# Volume per atom and shortest interatomic distance for a set of crystals of space group P4_2/mnm

The table below lists the volume per atom and shortest interatomic distance of 6 crystals of space group P4_2/mnm, as calculated with PBE in the unnamed plane-wave code.

| crystal | volume per atom (Å³) | shortest distance (Å) |
|---|---|---|
| AlN | 11.1 | 1.878 |
| GaN | 12.3 | 1.938 |
| BAs | 14.7 | 2.063 |
| ZnS | 21.2 | 2.330 |
| WTe2 | 27.1 | 2.700 |
| BeBr2 | 29.1 | 2.287 |

At one end of the range lies BeBr2, whose volume per atom of 29.1 Å³ is the largest in the table. At the other end lies AlN, with 11.1 Å³. A tendency can be seen in the table: where the shortest interatomic distance is larger, the volume per atom is usually larger too. Exceptions do occur. For ZnS, a shortest interatomic distance of 2.330 Å is found together with a volume per atom of 21.2 Å³, and for BeBr2, a shortest interatomic distance of 2.287 Å together with a volume per atom of 29.1 Å³. Thus ZnS has the larger shortest interatomic distance, but its volume per atom is smaller.